For 14 crystals that contain silver, the formation energy, net spin moment per atom and volume per atom were calculated with PBE+U, using VASP 6.6.1, and are collected in the following table.

```
crystal	structure	formation energy (eV/atom)	net moment per atom (μB)	volume per atom (Å³)
Cr3Ag2BiO8	R-3m	-1.64	0.56	12.9
LiCr3Ag4O8	R-3m	-1.37	0.47	11.7
MnAg2Ge2O6	Fdd2	-1.59	0.46	15.8
SrCoAgF6	Cc	-2.67	0.44	16.0
CoAgSbF6	P4_2nm	-2.21	0.33	15.8
CoAgRhF6	P4_2nm	-1.85	0.33	13.8
RbVAgF6	Imma	-2.69	0.11	17.1
NaNi2AgO3	P2_12_12_1	-0.96	0.00	13.4
RbFe4Ag3F12	Pm	-2.21	0.00	14.1
CoAgAuO2	C2/c	-0.62	0.00	17.2
VZnAgO4	P4_122	-1.64	0.00	12.0
MnAgRhF6	P4_2nm	-2.09	0.00	14.5
MnAg2SnO4	Pc	-1.28	0.00	16.2
Zn2FeAgF7	Imma	-2.30	0.00	13.1
```

Within this table, the formation energy gives no clear indication of the net spin moment per atom. Of all crystals listed, CoAgAuO2 has the highest formation energy, at −0.62 eV/atom, and RbVAgF6 the lowest, at −2.69 eV/atom.